Values: elastic constants C11 of 10 crystals that contain gallium, obtained from PBEsol calculations run in VASP. Mean atomic mass comes from the formula, not from the calculations.

| crystal | structure | mean atomic mass (u) | C11 (GPa) |
|---|---|---|---|
| AlGa2InO6 | P-3m1 | 37.72 | 296.57 |
| SrGaSiH | P3m1 | 46.61 | 154.48 |
| GaAl3As4 | R3m | 56.29 | 133.09 |
| GaCu2 | I4/mmm | 65.61 | 132.09 |
| Ga4InSbAs4 | R3m | 81.52 | 109.67 |
| NaGaTe2 | I-42d | 86.98 | 46.28 |
| ScGaSb2 | P3m1 | 89.55 | 59.56 |
| TaGaNi2 | Heusler | 92.01 | 233.80 |
| YGaRh3 | cubic perovskite | 93.47 | 331.29 |
| GaAuPdSn | P3m1 | 122.96 | 113.80 |

Of all entries, YGaRh3 has the highest elastic constant C11, at 331.29 GPa, while NaGaTe2 has the lowest, at 46.28 GPa. These data show no clear trend of mean atomic mass with elastic constant C11.